Let us work through a set of 11 point defects in crystals that contain lutetium. Their substitution energy and change in volume per atom were calculated with UPET 0.3.1 at the PET-OMAD-S level and are listed below.

| crystal | crystal structure | defect | substitution energy (eV) | change in volume (%) |
|---|---|---|---|---|
| LuCu5 | F-43m | Pt-doped, cell of 24 atoms | -1.20 | 1.601 |
| LuSe | rock salt | Y-doped, cell of 32 atoms | -0.56 | 0.310 |
| LuNiBi | I-4m2 | Te-doped, −1% biaxial strain in the (001) plane, cell of 24 atoms | -0.51 | -0.229 |
| LuH2 | fluorite | Y-doped, cell of 24 atoms | -0.47 | 0.773 |
| LuInAu2 | Heusler | Mg-doped, cell of 32 atoms | -0.44 | -0.348 |
| LuOs3B2 | P6/mmm | Ru-doped, cell of 36 atoms | -0.39 | -0.140 |
| LuZnInNi | F-43m | Cu-doped, cell of 32 atoms | -0.05 | -0.510 |
| NaLuS2 | R-3m | K-doped, cell of 28 atoms | 0.05 | 2.089 |
| Lu2Zn17 | R-3m | Ga-doped, cell of 38 atoms | 0.20 | 0.422 |
| LuAl2 | cubic Laves | Ca-doped, cell of 24 atoms | 0.68 | 1.152 |
| Lu8Te | P-62m | W-doped, cell of 27 atoms | 2.17 | -2.030 |

The substitution energy and the change in volume per atom do not seem to follow each other here in any clear way. The change in volume per atom ranges from -2.030 % for W-doped Lu8Te up to 2.089 % for K-doped NaLuS2. The defects are neutral, and their energies are for atoms exchanged with the pure elements.